## Crystals of space group I4/mmm that contain copper: mean nearest-neighbour distance, density, Young's modulus and elastic constant C11

I calculated the mean nearest-neighbour distance, density, Young's modulus and elastic constant C11 of 16 crystals of space group I4/mmm that contain copper with r2SCAN, using the unnamed code, and put the results in the table below.

```
crystal	mean nearest-neighbour distance (Å)	density (g/cm³)	Young's modulus (GPa)	C11 (GPa)
Al4Co2CuRu	2.4557	6.652	280.07	334.2
AlCu2	2.5210	6.934	133.34	164.4
V7Cu	2.5329	6.686	130.09	260.4
SrCu2S2	2.5395	5.201	75.87	152.3
Zn2AlCu5	2.5553	8.054	128.90	178.5
AlCd2Cu5	2.5589	8.511	119.33	199.8
BaCu2S2	2.5655	5.709	83.67	140.0
NiCu2Pt	2.5774	12.914	157.69	245.5
NiCu2Ag	2.5919	9.685	131.10	191.4
Cu2PtRh	2.6137	13.453	156.84	279.1
ThAl8Cu4	2.6315	5.814	152.66	207.5
CuRuW2	2.6894	15.531	258.08	342.1
CuPt8	2.7138	20.094	215.98	375.5
Ta2CuRu	2.7576	14.382	162.51	254.6
Nb2CuRu	2.7603	9.557	128.32	224.5
Ta2CuIr	2.7815	16.765	191.59	272.7
```

Of all the entries, Al4Co2CuRu comes out with the highest Young's modulus (280.07 GPa), while the lowest Young's modulus belongs to SrCu2S2 (75.87 GPa). As a rough trend, the entries with a higher elastic constant C11 also have a higher Young's modulus. One case that doesn't fit is Nb2CuRu compared with AlCu2. The elastic constant C11 of Nb2CuRu is 224.5 GPa and that of AlCu2 is 164.4 GPa, but the Young's modulus of Nb2CuRu (128.32 GPa) is lower than the 133.34 GPa of AlCu2. V7Cu and ThAl8Cu4 break the trend as well. V7Cu has the higher elastic constant C11 of the two (260.4 GPa vs. 207.5 GPa), but its Young's modulus of 130.09 GPa is lower than the 152.66 GPa I get for ThAl8Cu4. Taking only the 4 crystals that contain ruthenium, the average Young's modulus is 207.25 GPa. The remaining crystals average 139.75 GPa.